# A look at minimum direct gaps in crystals of three elements

Calculations with PBE+D3(BJ)+SOC in GPAW 26.7.0 give the minimum direct gaps of 8 crystals of three elements, collected in the table below. Structural relaxation was done beforehand, with PBEsol. Mean atomic mass comes straight from the formula rather than from the calculations.

| crystal | structure | minimum direct gap (eV) | mean atomic mass (u) |
|---|---|---|---|
| CsCaBr3 | cubic perovskite | 4.641 | 83 |
| LaOF | P4/nmm | 4.624 | 58 |
| LaClO | P4/nmm | 3.980 | 63 |
| LaIO | P4/nmm | 2.893 | 94 |
| AlGa2P3 | P3m1 | 1.992 | 43 |
| Ga3AsP2 | P3m1 | 1.220 | 58 |
| AlGa2As3 | Imm2 | 0.893 | 65 |
| CsGeBr3 | cubic perovskite | 0.217 | 89 |

CsCaBr3 tops the list for minimum direct gap with 4.641 eV, while CsGeBr3 comes last with 0.217 eV. As for minimum direct gap and mean atomic mass, the table gives no sign that one tracks the other. Among the 3 crystals that contain lanthanum, the mean minimum direct gap is 3.832 eV. For all the others it is 1.793 eV. With a minimum direct gap of 4.641 eV against 4.624 eV, CsCaBr3 and LaOF are close in that respect. Their mean atomic masses are not, at 83 u and 58 u.